The table below gives the density and net spin moment per atom of 10 crystals of space group P-6m2 that contain copper, all calculated with PBE in VASP.

\begin{tabular}{lrr}
\hline
crystal & density (g/cm³) & net moment per atom (μB) \\
\hline
CoCuPt2 & 15.384 & 0.6 \\
Ni2CuPt & 12.295 & 0.3 \\
CoCu6Pt & 10.579 & 0.2 \\
Co2CuRu & 9.760 & 0.7 \\
Co5Cu & 8.997 & 1.3 \\
Co2Cu & 8.920 & 1.1 \\
NiCu5 & 8.844 & 0.0 \\
Mn2CoCuSn2 & 8.408 & 1.2 \\
Mn2CoCuGe2 & 8.128 & 1.0 \\
CoCuS2 & 4.700 & 0.5 \\
\hline
\end{tabular}

The density ranges from 4.700 g/cm³ for CoCuS2 up to 15.384 g/cm³ for CoCuPt2. There is no obvious link between the density and the net spin moment per atom here.